The 7 crystals of space group P-4m2 that contain silver in the following table are characterised by their lattice parameter a and formation energy, each value being the result of a calculation with PBE in Quantum ESPRESSO.

| crystal | a (Å) | formation energy (eV/atom) |
|---|---|---|
| Ta2AgSb3 | 3.8873 | 0.07 |
| Na4Tl3Ag | 5.2858 | −0.10 |
| Na2InAgP2 | 4.2781 | −0.25 |
| AgInTe2 | 4.6059 | −0.27 |
| Hf2AgSb3 | 4.0159 | −0.33 |
| La2AgPbSb4 | 4.5038 | −0.63 |
| La2InAgSb4 | 4.4692 | −0.65 |

In this table the formation energy does not follow the lattice parameter a in any evident manner. A mean lattice parameter a of 4.2191 Å is found for the 4 crystals that contain antimony, and of 4.7233 Å for the rest.